# Calculated density of states near the Fermi level and maximum shift of a host atom of point defects in crystals that contain silicon

Calculations with PBEsol in VASP were performed for 8 point defects in crystals that contain silicon, and the resulting density of states near the Fermi level and maximum shift of a host atom are collected in the table below.

```
crystal     crystal structure                                            defect  DOS within 0.4 eV of the Fermi level (states/eV per atom)  max. shift of a host atom (Å)
Co3NiSi8                Pm-3m               Ni-on-Si antisite, cell of 24 atoms                                                      0.400                          0.035
CoIrSi4                P4/mmm                 Co interstitial, cell of 25 atoms                                                      0.316                          0.109
HfTi3Si4                   Pm        Ti vacancy (site 3 of 3), cell of 31 atoms                                                      0.450                          0.121
Co2NiRuSi8             I4/mmm                 Ru interstitial, cell of 25 atoms                                                      0.342                          0.138
Si4GeC3                 P-4m2        Si vacancy (next to 4 C), cell of 31 atoms                                                      0.173                          0.188
Pt2Si                   P-62m       Pt vacancy (11-fold site), cell of 26 atoms                                                      0.192                          0.271
Si5C3                      Pm        Si vacancy (site 3 of 5), cell of 31 atoms                                                      0.115                          0.466
Si3C                     P3m1  C-on-Si antisite (site 3 of 9), cell of 36 atoms                                                      0.234                          0.516
```

In this set, the maximum shift of a host atom is largest for the C-on-Si antisite in Si3C and smallest for the Ni-on-Si antisite in Co3NiSi8, with values of 0.516 Å and 0.035 Å. A higher density of states near the Fermi level tends to go with a smaller maximum shift of a host atom in this table. This does not hold for the C-on-Si antisite in Si3C and the Si vacancy in Si4GeC3. The density of states near the Fermi level of the C-on-Si antisite in Si3C is higher (0.234 states/eV per atom against 0.173 states/eV per atom), but its maximum shift of a host atom is larger (0.516 Å against 0.188 Å). Averaged over the 3 crystals that contain carbon, the maximum shift of a host atom is 0.390 Å, and averaged over the others, 0.135 Å.